For 12 crystals of space group C2/m, the maximum zone-centre phonon frequency without LO shift, volume per atom and density were calculated with SevenNet-l3i5, using SevenNet 0.13.0. The results are gathered in the table below. We should keep in mind that the mean atomic mass is taken from the formula. It is not a calculated result.

```json
[
  {"crystal": "Ba4Co2P3Cl3", "max. phonon at Γ, no LO shift (cm⁻¹)": 637.3, "volume per atom (Å³)": 28.695, "density (g/cm³)": 4.2, "mean atomic mass (u)": 72},
  {"crystal": "KNaCo4Se4", "max. phonon at Γ, no LO shift (cm⁻¹)": 232.4, "volume per atom (Å³)": 19.331, "density (g/cm³)": 5.3, "mean atomic mass (u)": 61},
  {"crystal": "BaCa5", "max. phonon at Γ, no LO shift (cm⁻¹)": 137.7, "volume per atom (Å³)": 45.305, "density (g/cm³)": 2.1, "mean atomic mass (u)": 56},
  {"crystal": "K2AuF4", "max. phonon at Γ, no LO shift (cm⁻¹)": 416.6, "volume per atom (Å³)": 18.533, "density (g/cm³)": 4.5, "mean atomic mass (u)": 50},
  {"crystal": "Mg2Sn3O5", "max. phonon at Γ, no LO shift (cm⁻¹)": 592.2, "volume per atom (Å³)": 14.563, "density (g/cm³)": 5.5, "mean atomic mass (u)": 48},
  {"crystal": "AlGaAg2O4", "max. phonon at Γ, no LO shift (cm⁻¹)": 595.2, "volume per atom (Å³)": 11.284, "density (g/cm³)": 6.9, "mean atomic mass (u)": 47},
  {"crystal": "GdAlO3", "max. phonon at Γ, no LO shift (cm⁻¹)": 758.2, "volume per atom (Å³)": 12.350, "density (g/cm³)": 6.2, "mean atomic mass (u)": 46},
  {"crystal": "Sr4ScNbO8", "max. phonon at Γ, no LO shift (cm⁻¹)": 751.1, "volume per atom (Å³)": 15.195, "density (g/cm³)": 4.8, "mean atomic mass (u)": 44},
  {"crystal": "NbZn2AsO7", "max. phonon at Γ, no LO shift (cm⁻¹)": 884.4, "volume per atom (Å³)": 13.363, "density (g/cm³)": 4.6, "mean atomic mass (u)": 37},
  {"crystal": "Sc2FeRuO6", "max. phonon at Γ, no LO shift (cm⁻¹)": 711.9, "volume per atom (Å³)": 12.209, "density (g/cm³)": 4.7, "mean atomic mass (u)": 34},
  {"crystal": "Al4CuSnO8", "max. phonon at Γ, no LO shift (cm⁻¹)": 648.8, "volume per atom (Å³)": 10.564, "density (g/cm³)": 4.7, "mean atomic mass (u)": 30},
  {"crystal": "Li2Al3AgO6", "max. phonon at Γ, no LO shift (cm⁻¹)": 679.1, "volume per atom (Å³)": 9.505, "density (g/cm³)": 4.3, "mean atomic mass (u)": 25}
]
```

The volume per atom ranges from 9.505 Å³ for Li2Al3AgO6 to 45.305 Å³ for BaCa5. If we compare the mean atomic mass with the volume per atom, we see a general tendency for a higher mean atomic mass to come with a larger volume per atom. AlGaAg2O4 and NbZn2AsO7 are one example that goes against this tendency. AlGaAg2O4 has the higher mean atomic mass (47 u against 37 u), but its volume per atom is smaller: 11.284 Å³ against 13.363 Å³. The 8 crystals that contain oxygen have a mean volume per atom of 12.379 Å³, while the others average 27.966 Å³. Calculations of this kind do not tell us whether all of these crystals can actually be made, and some of them exist only on paper.